Using the unnamed code with r2SCAN, the elastic constant C13 and Fermi velocity were computed for 15 crystals of three elements. The table below summarises the results.

```
crystal  structure  C13 (GPa)  mean Fermi velocity (×10⁵ m/s)
AlCuPt        P3m1      121.9                           7.408
TaWN          P3m1      302.2                           6.297
NbMoN         P3m1      243.2                           5.698
Cu2AgRu       P3m1      101.8                           4.482
GePb2C       P-4m2       47.3                           4.391
Cu2RhIr       P3m1      135.8                           3.840
TaMoC2       P-6m2      150.6                           3.774
HfRuN         P3m1      149.5                           3.705
NiCu2Pt     I4/mmm      178.5                           3.594
Ni2SeS       P-6m2      101.0                           3.582
TiAlPt2       P4mm      123.4                           3.491
TiWGe         I4mm      118.8                           3.464
TiAlCu        I4mm      109.4                           3.286
TiMoGe        P3m1      136.6                           2.825
Cu2PtRh     I4/mmm      197.6                           2.508
```

The highest Fermi velocity in the table was that of AlCuPt (7.408 ×10⁵ m/s), and the lowest was that of Cu2PtRh (2.508 ×10⁵ m/s). Knowing the elastic constant C13 of a crystal in this table gave little indication of its Fermi velocity. The crystals AlCuPt and TiAlPt2 had nearly the same elastic constant C13 (121.9 GPa and 123.4 GPa) but clearly different values of Fermi velocity (7.408 ×10⁵ m/s and 3.491 ×10⁵ m/s).